The following electron affinity and band gap of 6 films that contain silicon come from calculations I ran in GPAW with PBEsol.

| crystal | crystal structure | film | electron affinity (eV) | band gap (eV) |
|---|---|---|---|---|
| SiSn(001) | Pmma | 6.0 Å, H-capped | 4.0 | 1.0 |
| SiGe3(100) | C2/m | 6.5 Å, H-capped | 3.6 | 1.0 |
| SiGe(001) | Pmma | 22.2 Å, H-capped | 3.9 | 0.6 |
| Si3Sn(11-20) | R3m | 6.0 Å, H-capped | 3.4 | 1.4 |
| SiGe5(010) | Imm2 | 6.0 Å, H-capped | 3.4 | 1.3 |
| Li2CdSiO4(100) | C2/m | 4.8 Å | 0.6 | 2.6 |

Li2CdSiO4(100) has the largest band gap in the table, at 2.6 eV, and SiGe(001) the smallest, at 0.6 eV. I see a general tendency for the band gap to decrease as the electron affinity increases. SiSn(001) goes against this. Its electron affinity is larger than that of SiGe(001) (4.0 eV against 3.9 eV), yet its band gap is larger (1.0 eV against 0.6 eV).